Maximum gap near the Fermi level and defect formation energy of hydrogen interstitials

The table lists maximum gap near the Fermi level and defect formation energy for 14 hydrogen interstitials. All values were calculated at the rVV10 level with VASP.

```
crystal      crystal structure                                                                     defect  max. gap near the Fermi level (eV)  defect formation energy (eV)
GeSb2Te2Se2                R3m                                           H interstitial, cell of 29 atoms                                 0.3                          0.82
Se                      P3_121   H interstitial, +3% biaxial strain in the (0001) plane, cell of 28 atoms                                 0.3                          0.88
WMoTe2S2                 P-6m2                                           H interstitial, cell of 25 atoms                                 0.4                          0.37
Sc2Ge2Te5                P-3m1                                           H interstitial, cell of 37 atoms                                 0.5                          2.06
PbBi2Te4                  R-3m                                           H interstitial, cell of 29 atoms                                 0.5                          1.24
Ge4SnTe4S                  R3m                                           H interstitial, cell of 31 atoms                                 0.6                          1.24
MoTeS                       Cm                                           H interstitial, cell of 28 atoms                                 0.7                          1.19
W4MoS10                     Cm                                           H interstitial, cell of 31 atoms                                 0.8                          1.79
W2MoS6                      Cm                                           H interstitial, cell of 37 atoms                                 0.9                          1.78
SnS                       Pnma                                           H interstitial, cell of 33 atoms                                 0.9                          1.12
SnO                     Pmn2_1  H interstitial, +2.4% biaxial strain in the (010) plane, cell of 33 atoms                                 0.9                          1.04
GeS2                      Ibam  H interstitial, −2.4% biaxial strain in the (001) plane, cell of 37 atoms                                 1.2                          1.07
GeSnO4                   P-3m1                                           H interstitial, cell of 25 atoms                                 1.3                         −0.23
BiBrO                   P4/nmm                                           H interstitial, cell of 25 atoms                                 2.0                          1.78
```

The defect formation energy of the H interstitial in W4MoS10 (1.79 eV) is close to that of the H interstitial in BiBrO (1.78 eV). The maximum gap near the Fermi level, however, is 0.8 eV for the H interstitial in W4MoS10 and 2.0 eV for the H interstitial in BiBrO. Sorting by defect formation energy does not bring any clear order into the maximum gap near the Fermi level. 3 crystals in the table contain oxygen. Their mean maximum gap near the Fermi level is 1.4 eV, compared with 0.6 eV for the remaining ones.

We treat the defects as neutral. Defect energies refer to exchange of atoms with the pure elements.